Crystals that contain oxygen: band gap and effective hole mass

For 9 crystals that contain oxygen, the table gives the band gap and effective hole mass as calculated in SIESTA at the LDA level. All structures had been relaxed beforehand with PBEsol. No calculation is needed for the mean atomic mass, since the formula determines it.

| crystal | structure | mean atomic mass (u) | band gap (eV) | hole mass (mₑ) |
|---|---|---|---|---|
| Ba2NbAlO6 | P4/mmm | 49.05 | 0.3 | 1.41 |
| CrAg2O4 | Cmcm | 47.39 | 1.0 | 1.13 |
| Ba2ZrGeO6 | Amm2 | 53.45 | 1.9 | 1.41 |
| TaNbBi2O8 | Pm | 68.32 | 2.1 | 1.61 |
| ZrSnPb2O6 | P4mm | 72.03 | 2.2 | 1.06 |
| ZrSO | P2_13 | 46.43 | 2.3 | 0.62 |
| Zr3Ti2O10 | C2/m | 35.29 | 2.3 | 0.96 |
| Na2TaNbO6 | C2 | 41.58 | 3.8 | 2.40 |
| MgSiO3 | C2/m | 20.08 | 4.4 | 2.60 |

The band gap ranges from 0.3 eV for Ba2NbAlO6 to 4.4 eV for MgSiO3. The mean atomic mass and the band gap tend to move in opposite directions: a higher mean atomic mass usually comes with a smaller band gap. ZrSnPb2O6 and Ba2NbAlO6 run counter to this tendency. The mean atomic mass of ZrSnPb2O6 (72.03 u) exceeds that of Ba2NbAlO6 (49.05 u), whereas the band gap of ZrSnPb2O6 (2.2 eV) is larger than that of Ba2NbAlO6 (0.3 eV).

With LDA, calculated band gaps tend to come out smaller than measured values.